The following table gives calculated density, Young's modulus and bulk modulus for 13 crystals that contain oxygen. The calculations used PET-MAD-S 1.6 as implemented in UPET 0.3.1.

```
crystal                    density (g/cm³)  Young's modulus (GPa)  bulk modulus (GPa)
LuNb4AgO12 (P-1)                       4.5                   54.7               57.83
TiO2 (Fd-3m)                           1.8                   42.8               89.35
WMoO6 (P2_1/m)                         5.5                  187.3              114.47
CaIn2O4 (spinel)                       5.6                  113.2              134.83
AlAgW2O8 (C2/c)                        7.8                  145.8              138.49
In2CdO4 (spinel)                       6.9                  118.5              144.65
MgCd3O4 (Pm-3m)                        7.2                  163.0              147.71
HfPbO3 (cubic perovskite)             10.2                  225.7              177.40
SrNbO3 (cubic perovskite)              5.8                  221.4              179.77
ZnSiO3 (R-3)                           5.3                  214.3              212.29
HfGe2SnO8 (I-4)                        7.6                  217.8              217.90
HfWO4 (Pmmm)                           9.9                  232.0              248.10
W4BO (I-4m2)                          16.9                  269.4              296.28
```

A higher Young's modulus tends to go with a higher bulk modulus, although not in every case. WMoO6 has a higher Young's modulus than In2CdO4 (187.3 GPa against 118.5 GPa), yet its bulk modulus is lower, at 114.47 GPa against 144.65 GPa.